**On the maximum zone-centre phonon frequency without LO shift, Debye temperature, Poisson's ratio and mean nearest-neighbour distance of crystals of space group R-3c**

The table below lists the maximum zone-centre phonon frequency without LO shift, Debye temperature, Poisson's ratio and mean nearest-neighbour distance of 10 crystals of space group R-3c, all calculated at the PBE level with the unnamed code.

| crystal | max. phonon at Γ, no LO shift (cm⁻¹) | elastic Debye temperature (K) | Poisson's ratio | mean nearest-neighbour distance (Å) |
|---|---|---|---|---|
| In2S3 | 316.99 | 258.6 | 0.36 | 2.59 |
| Ga2S3 | 345.48 | 319.6 | 0.36 | 2.42 |
| In2O3 | 565.44 | 411.5 | 0.33 | 2.16 |
| ScInO3 | 616.79 | 463.7 | 0.32 | 2.07 |
| AlInO3 | 678.31 | 521.6 | 0.33 | 1.96 |
| Ga2O3 | 647.55 | 577.4 | 0.31 | 1.95 |
| ScGaO3 | 636.68 | 564.9 | 0.29 | 1.88 |
| Al2O3 | 718.14 | 983.1 | 0.24 | 1.87 |
| CdCO3 | 1350.96 | 377.3 | 0.34 | 1.50 |
| MnCO3 | 1366.45 | 511.2 | 0.31 | 1.48 |

There is a general tendency for the maximum zone-centre phonon frequency without LO shift to be lower in those crystals whose mean nearest-neighbour distance is larger. Compare AlInO3 with ScGaO3: the mean nearest-neighbour distance is larger for AlInO3 (1.96 Å, against 1.88 Å), whereas the maximum zone-centre phonon frequency without LO shift is higher (678.31 cm⁻¹, against 636.68 cm⁻¹).